Here you find 10 crystals of space group I-4m2. For each of them, the formation energy, effective electron mass, band gap and mean nearest-neighbour distance were calculated with PBE in CP2K, and the table shows the results.

| crystal | formation energy (eV/atom) | electron mass (mₑ) | band gap (eV) | mean nearest-neighbour distance (Å) |
|---|---|---|---|---|
| YTaSi2O8 | -2.939 | 1.97 | 3.292 | 1.7307 |
| Lu2VAsO8 | -2.594 | 2.30 | 3.362 | 1.8164 |
| LaLuV2O8 | -2.977 | 1.18 | 2.892 | 1.8363 |
| HfSi4C5 | -0.152 | 0.31 | 0.704 | 1.9330 |
| AlGa4As5 | -0.392 | 0.02 | 0.355 | 2.4939 |
| Al2InSbP2 | -0.319 | 0.13 | 0.838 | 2.4995 |
| Al8Sb4AsP3 | -0.346 | 0.17 | 0.665 | 2.5024 |
| Sc2GeS4 | -1.411 | 0.46 | 0.567 | 2.5490 |
| MgScS2I | -1.354 | 0.97 | 1.934 | 2.5945 |
| Mg3Te2S | -0.973 | 0.18 | 1.870 | 2.6837 |

In most cases, the crystals whose band gap is larger are also those whose effective electron mass is larger. Al2InSbP2 and Sc2GeS4 go against this tendency. The band gap is 0.838 eV for Al2InSbP2 and 0.567 eV for Sc2GeS4, so it is larger for Al2InSbP2, but the effective electron mass of Al2InSbP2 is smaller: 0.13 mₑ compared with 0.46 mₑ. The 3 crystals that contain oxygen have a mean effective electron mass of 1.82 mₑ, the others one of 0.32 mₑ. The largest effective electron mass in the table belongs to Lu2VAsO8 and the smallest effective electron mass to AlGa4As5.

Keep in mind that these results do not show whether every crystal here can actually be made, and some are known only from calculations.